This entry records the band gaps of 8 crystals that contain selenium. The values came from RS-DDH calculations run in VASP 6.6.1. Structures used here came from an earlier relaxation with PBEsol. Unlike the other columns, the mean atomic mass followed directly from the formula.

\begin{tabular}{lrrr}
\hline
crystal & structure & mean atomic mass (u) & band gap (eV) \\
\hline
Be4CdSe3S2 & I-4m2 & 44.9 & 3.345 \\
Mg4CdSe3S2 & I-4m2 & 51.1 & 3.607 \\
Li2Ga2TeSe3 & C2 & 64.7 & 3.059 \\
Zn4CdSe3S2 & I-4m2 & 67.5 & 2.489 \\
MgGa2Se4 & I-4 & 68.5 & 3.082 \\
MgGa2TeSe3 & P1 & 75.5 & 2.668 \\
MgGa2Te2Se2 & C2 & 82.4 & 2.377 \\
MgGa2Te3Se & P1 & 89.4 & 2.309 \\
\hline
\end{tabular}

At the top of the range for band gap stood Mg4CdSe3S2 with 3.607 eV, and at the bottom stood MgGa2Te3Se with 2.309 eV. A higher mean atomic mass tended to go with a smaller band gap in this table. One case ran the other way: Mg4CdSe3S2, with the higher mean atomic mass (51.1 u against 44.9 u for Be4CdSe3S2), had a band gap of 3.607 eV, larger than the 3.345 eV of Be4CdSe3S2. The band gap of Zn4CdSe3S2 (2.489 eV) differed clearly from that of MgGa2Se4 (3.082 eV), even though their mean atomic mass was nearly equal (67.5 u and 68.5 u).